**Formation energy, lattice parameter b, lattice parameter c and net spin moment per atom for crystals of space group P2/m that contain palladium**

I calculated the formation energy, lattice parameter b, lattice parameter c and net spin moment per atom for 7 crystals of space group P2/m that contain palladium with PBEsol, using the unnamed plane-wave code, and list the results below.

\begin{tabular}{lrrrr}
\hline
crystal & formation energy (eV/atom) & b (Å) & c (Å) & net moment per atom (μB) \\
\hline
Mn4Fe3Pd3Pt2 & 0.0222 & 3.7313 & 8.5340 & 1.9 \\
MnFe4Pd5 & -0.0242 & 2.7036 & 7.8477 & 1.7 \\
Co8PdRu & 0.1038 & 2.5301 & 7.4659 & 1.4 \\
Fe3Ni4Pd3Pt2 & -0.0954 & 3.6607 & 8.2935 & 1.2 \\
Co3Ni4Pd & 0.0283 & 3.5204 & 5.5518 & 1.0 \\
Fe3Ag4Pd3Pt2 & 0.0840 & 3.8034 & 8.6523 & 1.0 \\
Fe3Cu4Pd3Pt2 & -0.0358 & 3.6492 & 8.3384 & 0.9 \\
\hline
\end{tabular}

Of all entries, Fe3Ag4Pd3Pt2 shows the largest lattice parameter b (3.8034 Å) and Co8PdRu the smallest (2.5301 Å). On the whole, the lattice parameter b rises with the lattice parameter c, though not for every pair.

The tendency does not hold for MnFe4Pd5 and Co3Ni4Pd. Although MnFe4Pd5 has the larger lattice parameter c, 7.8477 Å compared with 5.5518 Å, its lattice parameter b of 2.7036 Å is smaller than the 3.5204 Å of Co3Ni4Pd. The 4 crystals that contain platinum have a mean lattice parameter b of 3.7111 Å, against 2.9180 Å for the others.